This entry collects density and mean nearest-neighbour distance of 13 crystals that contain scandium. We calculated everything with r2SCAN, using the unnamed code. For the mean atomic mass, the formula is all we need, so it isn't a result of the calculations.

| crystal | mean atomic mass (u) | density (g/cm³) | mean nearest-neighbour distance (Å) |
|---|---|---|---|
| ScZrAg6 (P-6m2) | 97.9 | 8.8 | 2.9326 |
| Sc3PbB (Pm-3m) | 70.6 | 5.7 | 2.5290 |
| ScCuSe2 (I-42d) | 66.6 | 4.6 | 2.4737 |
| Y2Sc2O (P4/mmm) | 56.7 | 4.3 | 2.5245 |
| ScHfTaO6 (P4_2nm) | 55.6 | 7.6 | 2.0127 |
| YSc2In3N6 (P4mm) | 50.6 | 6.7 | 2.2720 |
| ScAsS2 (C2/c) | 46.0 | 3.5 | 2.5090 |
| Sc3InN4 (Cmmm) | 38.2 | 5.4 | 2.2452 |
| Sc4InN5 (Immm) | 36.5 | 5.2 | 2.2360 |
| Sc3GaCu2O8 (R-3m) | 32.8 | 4.7 | 1.9953 |
| YScF6 (C2) | 31.0 | 2.8 | 2.0647 |
| ScGaBN3 (P3m1) | 27.9 | 4.4 | 1.7827 |
| ScAlB2N4 (P3m1) | 18.7 | 3.4 | 1.6675 |

On the whole, crystals with a higher mean atomic mass also have a larger mean nearest-neighbour distance, though not every pair follows this. Not every pair follows it. For ScHfTaO6 the mean atomic mass is 55.6 u and for Sc3InN4 it is 38.2 u, but the mean nearest-neighbour distance of ScHfTaO6 (2.0127 Å) is smaller than that of Sc3InN4 (2.2452 Å). ScZrAg6 comes out with the largest mean nearest-neighbour distance, 2.9326 Å. The smallest mean nearest-neighbour distance belongs to ScAlB2N4, at 1.6675 Å. Y2Sc2O and ScHfTaO6 sit side by side in mean atomic mass, at 56.7 u and 55.6 u, but come apart in mean nearest-neighbour distance, at 2.5245 Å and 2.0127 Å.